Results for crystals that contain lead: band gaps

Calculations with GLLB-SC in GPAW 26.7.0 were carried out for 15 crystals that contain lead. The table gives the resulting band gaps. All calculations were performed on structures that had been relaxed beforehand with rev-vdW-DF2. Mean atomic masses are included for reference. They follow from the formula and are not outputs of the calculations.

| crystal | structure | band gap (eV) | mean atomic mass (u) |
|---|---|---|---|
| HgPbS2 | P3m1 | 1.49 | 118 |
| Ge3PbTe3S | Pm | 0.81 | 105 |
| SnPbO2 | P4mm | 1.56 | 89 |
| SrPbPI | R3m | 2.62 | 113 |
| SnPb3S4 | P4mm | 1.18 | 109 |
| PbIF | P4/nmm | 3.41 | 118 |
| SnPb3Se4 | P4mm | 0.60 | 132 |
| GePbO2 | Cm | 2.76 | 78 |
| Pb2SO | P-4m2 | 1.11 | 116 |
| CdPbCl4 | P2/m | 5.28 | 77 |
| Pb4Se3S | Pmm2 | 0.94 | 137 |
| HgPbS2 | R3m | 1.49 | 118 |
| PbS | rock salt | 1.12 | 120 |
| SnPbSe2 | P4mm | 0.60 | 121 |
| TiPbCl6 | R3 | 3.32 | 58 |

There is a general tendency for the band gap to be smaller in crystals with a higher mean atomic mass. The tendency does not hold for HgPbS2 (P3m1) and Ge3PbTe3S: with 118 u the mean atomic mass of HgPbS2 (P3m1) is higher than the 105 u of Ge3PbTe3S, while the band gap of HgPbS2 (P3m1), 1.49 eV, is larger than that of Ge3PbTe3S, 0.81 eV.